What this table holds is the elastic constant C44, Poisson's ratio, formation energy and elastic constant C12 of 17 crystals that contain nitrogen. None of it is measured: every value comes from MACE-MPA-0 calculations run in MACE.

```
crystal,structure,C44 (GPa),Poisson's ratio,formation energy (eV/atom),C12 (GPa)
TiNbW3N5,P3m1,140.1,0.307,-0.69,297.4
TaNbN,P4/nmm,49.1,0.388,-0.74,268.0
HfTiN2,P4/mmm,108.7,0.281,-1.78,208.3
Ti2TaN3,P-6m2,58.0,0.315,-1.34,203.9
ZrHf2Nb3N6,P3m1,149.4,0.342,-1.40,198.6
ZrHf4N5,R-3m,147.8,0.296,-1.81,181.2
Hf2Mo2CN3,P3m1,87.9,0.315,-0.66,174.0
TiNbVN3,P3m1,179.5,0.296,-1.26,161.8
Zr3HfW2N6,P-3m1,89.2,0.326,-0.94,151.3
ZrSiN2,P4/mmm,4.6,0.404,-0.52,146.9
Cr3GaN,Pm-3m,59.7,0.340,-0.28,140.2
LuSc3AlN5,R3m,140.4,0.213,-1.75,116.8
MgSnN2,R3m,46.5,0.309,-0.30,91.7
AlBPN,P3m1,56.4,0.261,-0.71,83.8
YScN2,P4/nmm,140.3,0.195,-1.79,77.2
SrSbNO2,I4/mcm,92.1,0.242,-1.44,72.6
Al2In2Sb2PN,P3m1,19.2,0.341,-0.12,48.3
```

On the whole, the higher the elastic constant C44, the lower the formation energy, as a rule rather than without fail. An exception is TiNbW3N5: its elastic constant C44 is higher than that of Ti2TaN3 (140.1 GPa against 58.0 GPa), yet its formation energy is higher (-0.69 eV/atom against -1.34 eV/atom). If you run down the column, Al2In2Sb2PN has the highest formation energy at -0.12 eV/atom, and ZrHf4N5 has the lowest at -1.81 eV/atom. The elastic constant C44 of TiNbW3N5 is 140.1 GPa and that of YScN2 is 140.3 GPa, about the same. Their formation energies, though, come out quite different: -0.69 eV/atom and -1.79 eV/atom.